### Crystals that contain molybdenum: calculated elastic constant C11, elastic constant C13 and mean nearest-neighbour distance

For 8 crystals that contain molybdenum, the elastic constant C11, elastic constant C13 and mean nearest-neighbour distance were calculated with rev-vdW-DF2 using CP2K, and the results are collected in the following table.

```
crystal  structure  C11 (GPa)  C13 (GPa)  mean nearest-neighbour distance (Å)
MoSnTe4       P3m1       43.4         23                               2.8933
WMoTe4       P-6m2      125.8         12                               2.7568
TaMoSe4      P-6m2      163.1         15                               2.5802
MoSnS4       P-6m2      171.1         13                               2.5337
HfMoS4       P-6m2      180.0         12                               2.4819
MoSeS        P-3m1      193.8         12                               2.4711
MoS2      P6_3/mmc      221.8         11                               2.4166
MoB2        P6/mmm      595.0        218                               1.9684
```

Of the crystals listed, MoSnTe4 has the largest mean nearest-neighbour distance (2.8933 Å), while the smallest mean nearest-neighbour distance belongs to MoB2 (1.9684 Å). A crystal that stands first when the table is sorted by elastic constant C11 stands last when it is sorted by mean nearest-neighbour distance, and the same reversal holds for every other position.